Computed density of states near the Fermi level and work function of films with (100) faces that contain tungsten

The following table gives calculated density of states near the Fermi level and work function for 16 films with (100) faces that contain tungsten. The calculations used PBE as implemented in SIESTA.

| crystal | crystal structure | film | DOS within 0.2 eV of the Fermi level (states/eV per atom) | work function (eV) |
|---|---|---|---|---|
| TiTa2W3(100) | P2/m | 11.2 Å | 1.14 | 3.38 |
| TiW2(100) | C2/m | 7.8 Å | 1.14 | 3.21 |
| W3Mo2(100) | C2/m | 6.5 Å | 1.02 | 3.96 |
| W2Mo(100) | C2/m | 9.5 Å | 1.00 | 3.38 |
| VWC(100) | Pmn2_1 | 5.9 Å | 0.88 | 3.78 |
| TiW4(100) | C2/m | 19.4 Å | 0.77 | 3.99 |
| MgW(100) | – | 12 Å, Mg at the surface | 0.77 | 3.04 |
| Li2Mg5W7(100) | – | 12 Å, Li at the surface | 0.73 | 2.87 |
| Mg5In2W7(100) | – | 12 Å, In at the surface | 0.69 | 3.72 |
| WMoSi2Ge2(100) | C2/m | 8.1 Å | 0.65 | 4.37 |
| TaWN2(100) | Imm2 | 5.8 Å | 0.64 | 4.11 |
| W2MoSi6(100) | Fmmm | 9.1 Å | 0.50 | 4.19 |
| NbWO4(100) | Cmmm | 10.6 Å | 0.49 | 4.42 |
| NbWSi4(100) | C2/m | 16.1 Å | 0.44 | 4.18 |
| TiWO4(100) | Cmmm | 6.7 Å | 0.41 | 4.51 |
| WMoSi4(100) | C2/m | 15.7 Å | 0.30 | 4.40 |

As the work function increases, the density of states near the Fermi level tends to decrease. One departure from the trend concerns W3Mo2(100) and Li2Mg5W7(100). The work function is 3.96 eV for W3Mo2(100) and 2.87 eV for Li2Mg5W7(100), while the density of states near the Fermi level is 1.02 states/eV per atom and 0.73 states/eV per atom respectively, so the density of states near the Fermi level of W3Mo2(100) is higher. Another counterexample is TiTa2W3(100), whose work function is larger than that of MgW(100) (3.38 eV against 3.04 eV), while its density of states near the Fermi level, at 1.14 states/eV per atom, is higher than the 0.77 states/eV per atom of MgW(100). Although their work function is almost equal (4.37 eV for WMoSi2Ge2(100), 4.40 eV for WMoSi4(100)), the two crystals differ markedly in density of states near the Fermi level, with 0.65 states/eV per atom and 0.30 states/eV per atom.